For 18 crystals of space group C2/m, formation energy and bulk modulus were computed at the MACE-MPA-0 level with MACE 0.3.16, as listed below. The column of mean atomic mass was taken from the formulas, not computed.

```
crystal     formation energy (eV/atom)  bulk modulus (GPa)  mean atomic mass (u)
Si5Ge                           0.0050                  83                  35.5
NbMo7                          -0.0466                 303                  95.6
NbVGa6                         -0.2198                 124                  70.3
BaSrAl4Ga4                     -0.3809                  51                  61.2
Pt4SiGe                        -0.3864                 158                 146.8
Co4PtSi10                      -0.4779                 170                  47.4
TlCu7O4                        -0.5061                  72                  59.4
Ta2Nb3C5                       -0.5866                 354                  70.1
Sc2AlN3                        -1.6281                 218                  26.5
Zr6CN5                         -1.6345                 249                  52.4
Sr4ScNbS8                      -1.7009                  55                  53.2
AlGa2Cu3O6                     -1.7043                 142                  37.8
Hf6CN5                         -1.7253                 278                  96.1
In2SiGeO7                      -2.0974                 127                  40.2
Na2Al3AgO6                     -2.3923                 140                  27.6
Ba2TaBiO6                      -2.6954                 129                  76.1
Sr2HfPbO6                      -2.7098                 142                  65.7
Zr2TiNbO8                      -3.1606                 191                  37.6
```

Bulk modulus and mean atomic mass look unrelated across these entries. For the remaining entries the mean bulk modulus is 140 GPa, against 294 GPa for the 3 that contain carbon. The bulk modulus ranges from 51 GPa for BaSrAl4Ga4 to 354 GPa for Ta2Nb3C5.